In this example, MACE and MACE-MPA-0 were used to calculate the Young's modulus, elastic constant C44 and elastic constant C11 for 16 crystals of two elements, and the results are collected in the table below.

| crystal | Young's modulus (GPa) | C44 (GPa) | C11 (GPa) |
|---|---|---|---|
| CuS (P4_2/mmc) | 24 | 1 | 97.6 |
| Al4Sn (I4/mmm) | 33 | 7 | 87.6 |
| NaBi3 (Cu3Au type) | 35 | 16 | 54.0 |
| In2Au (antifluorite) | 45 | 16 | 75.2 |
| LuMg2 (P6_3/mmc) | 33 | 19 | 61.1 |
| Ca3Cd8 (Im-3m) | 41 | 22 | 50.3 |
| Si5Pb (P3m1) | 77 | 25 | 109.5 |
| PdS (P4_2/m) | 86 | 26 | 150.0 |
| LaMg (CsCl type) | 57 | 35 | 54.1 |
| VAg3 (Cu3Au type) | 60 | 38 | 86.1 |
| GdB6 (Pm-3m) | 201 | 45 | 381.6 |
| CeO (rock salt) | 185 | 56 | 309.8 |
| Al2Cu (antifluorite) | 133 | 56 | 161.5 |
| Ti3Al (Fm-3m) | 96 | 73 | 134.8 |
| TiO2 (rutile) | 265 | 109 | 248.0 |
| ZrC (NiAs type) | 352 | 130 | 444.9 |

A quick scan shows that the elastic constant C44 ranges from 1 GPa for CuS up to 130 GPa for ZrC. Next, compare elastic constant C44 and Young's modulus. In this table, a higher elastic constant C44 usually goes along with a higher Young's modulus. Looking closely, Ti3Al and GdB6 do not fit the pattern. The elastic constant C44 is 73 GPa for Ti3Al and 45 GPa for GdB6, while the Young's modulus is 96 GPa for Ti3Al and 201 GPa for GdB6, so the Young's modulus of Ti3Al is lower.